Degree of spin polarisation near the Fermi level, density of states near the Fermi level and net spin moment per atom across a set of crystals that contain cobalt

We have now calculated the degree of spin polarisation near the Fermi level, density of states near the Fermi level and net spin moment per atom for 10 crystals that contain cobalt, using rSCAN in VASP 6.6.1, and the results are collected in the table. For the geometry, we relied on structures relaxed earlier with PBEsol. The mean atomic mass needs no calculation, since the formula fixes it.

```
crystal            degree of spin polarisation (%)  DOS within 0.2 eV of the Fermi level (states/eV per atom)  net moment per atom (μB)  mean atomic mass (u)
CoIr3Ru2 (Amm2)                               8.42                                                       0.96                     0.343                139.62
Mn3Co3Sn2 (P-4m2)                            16.09                                                       0.53                     1.875                 72.38
Co2RhRu (P3m1)                               19.08                                                       1.00                     0.890                 80.46
CoRh (P3m1)                                  19.48                                                       1.16                     1.231                 80.92
CoNiSn (P3m1)                                29.63                                                       0.55                     0.405                 78.78
Co3Pt2 (P-3m1)                               41.27                                                       0.88                     1.147                113.39
CoPd3 (P4/mmm)                               63.31                                                       0.81                     0.773                 94.55
Fe6CoNi2Pd (P4mm)                            63.64                                                       0.65                     2.053                 61.78
FeCoNi2 (F-43m)                              73.06                                                       0.97                     1.481                 58.04
FeCoPd2 (Heusler)                            89.60                                                       1.65                     1.442                 81.90
```

On the whole, the net spin moment per atom goes down as the mean atomic mass goes up, although some crystals may not fit the trend. Compare Co3Pt2 with CoNiSn. The mean atomic mass is higher for Co3Pt2 (113.39 u against 78.78 u), but the net spin moment per atom of Co3Pt2 is larger (1.147 μB against 0.405 μB). The net spin moment per atom ranges from 0.343 μB for CoIr3Ru2 up to 2.053 μB for Fe6CoNi2Pd.